Below are 10 films with (100) faces that contain chlorine with their minimum direct gap, mean nearest-neighbour distance and surface energy. All values were calculated in GPAW at the PBE level.

\begin{tabular}{lrrrrr}
\hline
crystal & crystal structure & film & minimum direct gap (eV) & mean nearest-neighbour distance (Å) & surface energy (J/m²) \\
\hline
KClO3(100) & Pnma & 6.9 Å & 5.6 & 1.787 & 0.072 \\
LiAg3Cl4(100) & C2/m & 12.8 Å & 1.7 & 2.521 & 0.209 \\
Na3Ag2Cl5(100) & C2/m & 5.7 Å & 2.3 & 2.523 & 0.356 \\
Na4AgCl5(100) & Immm & 4.0 Å & 3.6 & 2.621 & 0.177 \\
BaClF(100) & P4/nmm & 8.9 Å & 5.1 & 2.774 & 0.369 \\
Na5I2Cl3(100) & C2/m & 18.4 Å & 3.6 & 2.825 & 0.219 \\
Cs2CdCl4(100) & I4/mmm & 13.4 Å & 3.3 & 2.882 & 0.145 \\
K4NaCl5(100) & C2/m & 19.1 Å & 3.7 & 2.994 & 0.333 \\
K5Br2Cl3(100) & C2/m & 13.3 Å & 3.8 & 3.092 & 0.291 \\
BaBrCl(100) & P4/nmm & 9.9 Å & 4.8 & 3.150 & 0.129 \\
\hline
\end{tabular}

The surface energy does not follow the minimum direct gap in any obvious way across these crystals. Of all entries, BaClF(100) shows the highest surface energy (0.369 J/m²) and KClO3(100) the lowest (0.072 J/m²).